Below are 11 crystals of three elements with their minimum direct gaps. The values come from calculations with PBE0@PBE, run in GPAW 26.7.0. The structures were not relaxed with the method used here. They were relaxed with PBEsol first. The mean atomic mass is fixed by the formula. It is not an output of the calculations.

\begin{tabular}{lrrr}
\hline
crystal & structure & minimum direct gap (eV) & mean atomic mass (u) \\
\hline
MgSO4 & Cmcm & 8.61 & 20.1 \\
Ga3InO6 & R3 & 4.62 & 42.0 \\
Si3GeO8 & C2 & 7.52 & 23.7 \\
Al2B3N5 & C2 & 5.80 & 15.6 \\
Ge2TeS & Cm & 1.23 & 76.2 \\
Li3PS4 & I-42m & 4.79 & 22.5 \\
Ga2AsP & Cm & 2.13 & 61.3 \\
Ga4As3P & Pmm2 & 2.26 & 66.8 \\
MgGeN2 & R3m & 2.14 & 31.2 \\
MgSnO3 & R-3 & 5.29 & 38.2 \\
LiClO3 & Pnma & 7.39 & 18.1 \\
\hline
\end{tabular}

Of these crystals, MgSO4 has the largest minimum direct gap, at 8.61 eV. Ge2TeS has the smallest minimum direct gap, at 1.23 eV. Most pairs of crystals follow one pattern. The one with the larger minimum direct gap has the lower mean atomic mass. Not every pair fits. For MgSO4 the minimum direct gap is 8.61 eV, for Al2B3N5 it is 5.80 eV, so MgSO4 has the larger minimum direct gap. Its mean atomic mass, 20.1 u, is still higher than that of Al2B3N5, 15.6 u. For minimum direct gap, Ga2AsP and MgGeN2 are close, at 2.13 eV and 2.14 eV. For mean atomic mass they are far apart, at 61.3 u and 31.2 u.